All values in the following table come from r2SCAN calculations in the unnamed plane-wave code and give the elastic constant C12 and effective electron mass of 10 crystals of space group P-4m2.

```
crystal      C12 (GPa)  electron mass (mₑ)
MgCdSe2             30               0.168
GaBP2               32               0.256
Zn2SeO              70               0.127
Zn2TeSe             25               0.116
Al2SbAs             24               0.185
Al2GaInSb4          21               0.131
LiGa3As2Se2         16               0.114
GaInAsP             27               0.061
Cd2SeO              75               0.071
B2PN                36               0.302
```

Looking at the elastic constant C12, the values span from 16 GPa for LiGa3As2Se2 to 75 GPa for Cd2SeO. In this table the elastic constant C12 and the effective electron mass show no clear relation to each other. Taken as a group, the 4 crystals that contain gallium have a mean elastic constant C12 of 24 GPa, the others one of 43 GPa.